Results for crystals that contain silver: net spin moment per atom, density of states near the Fermi level and degree of spin polarisation near the Fermi level

Calculated net spin moment per atom, density of states near the Fermi level and degree of spin polarisation near the Fermi level are given for 11 crystals that contain silver. The calculations used SCAN and were run in VASP 6.6.1. Structures were taken from a prior relaxation with PBEsol.

```
crystal     structure  net moment per atom (μB)  DOS within 0.2 eV of the Fermi level (states/eV per atom)  degree of spin polarisation (%)
K2AgRuF6        Fm-3m                     0.100                                                        0.8                              100
InCoAgPd3        P3m1                     0.350                                                        1.2                               71
CoAg3            Pmm2                     0.478                                                        0.3                               28
CoAgMo6          Pm-3                     0.287                                                        0.8                               15
MnCoAgGe        F-43m                     1.457                                                        0.4                               34
Al4CoNi2Ag       Pmmm                     0.143                                                        0.3                                6
Cd2FeAgO4        P2/m                     0.614                                                        0.1                                9
VAgTe2           R-3m                     0.527                                                        0.7                               86
Ni3Ag4         I4/mmm                     0.213                                                        0.6                               50
MnAgPtGe        F-43m                     1.095                                                        0.3                                4
CoAg             P4mm                     0.933                                                        0.6                               55
```

InCoAgPd3 has the highest density of states near the Fermi level in this set (1.2 states/eV per atom). The lowest value is that of Cd2FeAgO4 (0.1 states/eV per atom). The degree of spin polarisation near the Fermi level and the density of states near the Fermi level broadly rise together: a higher degree of spin polarisation near the Fermi level usually comes with a higher density of states near the Fermi level.

The tendency does not hold for Ni3Ag4 compared with CoAgMo6. With a higher degree of spin polarisation near the Fermi level (50 %, against 15 % for CoAgMo6), Ni3Ag4 has a lower density of states near the Fermi level, 0.6 states/eV per atom against 0.8 states/eV per atom. Another case: with degree of spin polarisation near the Fermi level values of 9 % for Cd2FeAgO4 and 4 % for MnAgPtGe, Cd2FeAgO4 has the higher degree of spin polarisation near the Fermi level, while its density of states near the Fermi level of 0.1 states/eV per atom is lower than the value of 0.3 states/eV per atom found for MnAgPtGe.